For 6 crystals that contain beryllium I computed the volume per atom, minimum direct gap and formation energy with r2SCAN+D4. The calculations were carried out in the unnamed plane-wave code, and the table summarizes the results. I obtained the mean atomic mass from the chemical formula alone, not from the calculations.

| crystal | structure | volume per atom (Å³) | minimum direct gap (eV) | mean atomic mass (u) | formation energy (eV/atom) |
|---|---|---|---|---|---|
| BeCd5Te4Se2 | P3m1 | 30.56 | 0.7 | 103.3 | -0.54 |
| KBeN | Cmce | 13.38 | 2.1 | 20.7 | -0.65 |
| Be2InCuS4 | I-42m | 17.42 | 2.1 | 40.6 | -0.95 |
| ZnBe3TeSe2S | Cm | 18.90 | 2.2 | 51.3 | -0.82 |
| Be2GaCuS4 | I-42m | 16.24 | 2.8 | 34.9 | -1.01 |
| LiBeN | P2_1/c | 8.31 | 3.5 | 10.0 | -1.03 |

The minimum direct gap ranges from 0.7 eV for BeCd5Te4Se2 to 3.5 eV for LiBeN. The minimum direct gap and the formation energy broadly run against each other in this table. A larger minimum direct gap usually comes with a lower formation energy. This does not hold for ZnBe3TeSe2S and Be2InCuS4. Although ZnBe3TeSe2S has the larger minimum direct gap (2.2 eV against 2.1 eV), its formation energy (-0.82 eV/atom) is higher than that of Be2InCuS4 (-0.95 eV/atom).

The present results do not establish that every crystal considered here can be synthesized. Some of them are known only from calculations.